Here we collect 10 films with (010) faces together with their surface energy and mean nearest-neighbour distance. Every value was calculated with PET-OMat-S+D3(BJ), using UPET 0.3.1.

```
crystal	crystal structure	film	surface energy (J/m²)	mean nearest-neighbour distance (Å)
GaIn2SbAs2(010)	Cm	4.3 Å	0.5	2.541
HfPdSi(010)	Pnma	5.8 Å	2.7	2.533
ZnCd2Hg3Te3S3(010)	Cm	13.0 Å	0.3	2.525
CeRhAs(010)	Pnma	6.5 Å	1.6	2.520
Al6SbAs3P2(010)	Cm	18.2 Å	0.9	2.406
Li2ScBiS4(010)	C2/m	3.8 Å	0.7	2.401
Al2BAs3(010)	Imm2	17.1 Å	1.2	2.222
NbGaO4(010)	Cmmm	10.0 Å	0.6	1.969
MgZnO2(010)	Pmc2_1	11.2 Å	1.5	1.941
V2O5(010)	Pmmn	11.5 Å	0.9	1.723
```

If we sort the crystals by mean nearest-neighbour distance, their surface energy follows no clear pattern. The mean nearest-neighbour distance hardly differs between HfPdSi(010) (2.533 Å) and CeRhAs(010) (2.520 Å). Their surface energies, however, are quite different, 2.7 J/m² against 1.6 J/m².